Computed effective hole mass, mean nearest-neighbour distance and effective electron mass for crystals of four elements

Here are the calculated effective hole mass, mean nearest-neighbour distance and effective electron mass of 7 crystals of four elements. Method: SG4, run in VASP.

```json
[
  {"crystal": "YBi3Se2O4", "structure": "Amm2", "hole mass (mₑ)": 0.513, "mean nearest-neighbour distance (Å)": 2.4508, "electron mass (mₑ)": 0.6},
  {"crystal": "YBiSeO2", "structure": "Cmcm", "hole mass (mₑ)": 0.563, "mean nearest-neighbour distance (Å)": 2.4426, "electron mass (mₑ)": 0.5},
  {"crystal": "Mg2AlGa3O8", "structure": "R-3m", "hole mass (mₑ)": 1.413, "mean nearest-neighbour distance (Å)": 1.9517, "electron mass (mₑ)": 0.3},
  {"crystal": "LiAl2AgTe4", "structure": "I-4", "hole mass (mₑ)": 0.370, "mean nearest-neighbour distance (Å)": 2.6495, "electron mass (mₑ)": 0.2},
  {"crystal": "AlAuSeS", "structure": "I2_12_12_1", "hole mass (mₑ)": 0.815, "mean nearest-neighbour distance (Å)": 2.3397, "electron mass (mₑ)": 0.1},
  {"crystal": "MgZnCd2Se4", "structure": "Amm2", "hole mass (mₑ)": 0.242, "mean nearest-neighbour distance (Å)": 2.5227, "electron mass (mₑ)": 0.1},
  {"crystal": "Zn2GaAgTe4", "structure": "I-42m", "hole mass (mₑ)": 0.176, "mean nearest-neighbour distance (Å)": 2.6403, "electron mass (mₑ)": 0.1}
]
```

Across the table, the mean nearest-neighbour distance ranges from 1.9517 Å for Mg2AlGa3O8 to 2.6495 Å for LiAl2AgTe4. In most cases, the crystal with the larger effective hole mass has the smaller mean nearest-neighbour distance. Compare LiAl2AgTe4 and MgZnCd2Se4. LiAl2AgTe4 has a larger effective hole mass (0.370 mₑ, against 0.242 mₑ for MgZnCd2Se4), but a larger mean nearest-neighbour distance (2.6495 Å, against 2.5227 Å).